# Calculated volume per atom and Debye temperature of crystals of three elements

Calculations with PBEsol in SIESTA 5.4.2 give the volume per atom and Debye temperature of 7 crystals of three elements, collected in the table.

| crystal | structure | volume per atom (Å³) | elastic Debye temperature (K) |
|---|---|---|---|
| K4PbP2 | R-3m | 36.964 | 166.25 |
| AlPSe4 | I-4 | 25.661 | 213.62 |
| ZnPb3S4 | Pm-3m | 24.035 | 249.26 |
| ScAuSn | half-Heusler | 22.180 | 265.91 |
| SrPbO3 | cubic perovskite | 15.514 | 384.34 |
| MgNi4S6 | R-3 | 14.297 | 386.87 |
| ZnCuS4 | P2_1/c | 16.203 | 419.16 |

The volume per atom spans from 14.297 Å³ for MgNi4S6 to 36.964 Å³ for K4PbP2. A higher Debye temperature mostly goes with a smaller volume per atom. ZnCuS4 departs from this trend: its Debye temperature of 419.16 K exceeds the 384.34 K of SrPbO3, yet its volume per atom of 16.203 Å³ is larger than the 15.514 Å³ of SrPbO3. For the 3 crystals that contain sulfur, the volume per atom averages 18.178 Å³, compared with 25.080 Å³ for the rest.